## Computed gap between filled and empty levels and maximum atomic spin moment for point defects in crystals that contain strontium

The table below lists the gap between filled and empty levels and maximum atomic spin moment of 17 point defects in crystals that contain strontium. I calculated all values with HSE06 in VASP 6.6.1. Before these calculations, I relaxed the crystal structures with r2SCAN.

```
crystal     crystal structure                                      defect  gap between filled and empty levels (eV)  max. spin moment of an atom (μB)
SrZrO3                   Pnma                  In-doped, cell of 40 atoms                                      0.00                              0.13
Sr4SnO6                  R-3c                  Ga-doped, cell of 44 atoms                                      0.52                              0.14
Sr3GeO5                 P-43m                  Bi-doped, cell of 36 atoms                                      1.49                              0.18
SrS3                     Aea2                                      25% Lu                                      0.87                              0.20
SrS2                   I4/mcm                   P-doped, cell of 24 atoms                                      0.63                              0.28
SrSiO3                   C2/c                  Sb-doped, cell of 30 atoms                                      2.16                              0.28
SrCuSeF                P4/nmm                  Sb-doped, cell of 32 atoms                                      0.00                              0.28
Ba3SrTa2O9             P6_3/m                   N-doped, cell of 30 atoms                                      2.16                              0.55
Sr6GaN5              P6_3/mcm                Sr vacancy, cell of 23 atoms                                      0.82                              0.57
BaSr2Ti3O9              P-3m1  Ti vacancy (site 1 of 2), cell of 29 atoms                                      1.24                              0.58
SrF2                 fluorite                  Ag-doped, cell of 24 atoms                                      2.70                              0.68
SrWO4                  I4_1/a                  Lu-doped, cell of 24 atoms                                      1.01                              0.68
SrMoO4                 I4_1/a                  Ti-doped, cell of 24 atoms                                      1.89                              0.69
SrSc2O4                  Cmcm                Sc vacancy, cell of 41 atoms                                      0.03                              0.72
Sr3Sn2O7                 Cmcm                  Nb-doped, cell of 24 atoms                                      0.31                              0.75
SrTiO3                 I4/mcm                  Ru-doped, cell of 40 atoms                                      1.29                              1.51
SrRu2O6                 P-31m                  Ir-doped, cell of 27 atoms                                      1.00                              2.03
```

In this table I find no clear relation between the gap between filled and empty levels and the maximum atomic spin moment. Nearly the same gap between filled and empty levels does not mean the same maximum atomic spin moment here: Lu-doped SrWO4 has 1.01 eV and 0.68 μB, Ir-doped SrRu2O6 has 1.00 eV and 2.03 μB.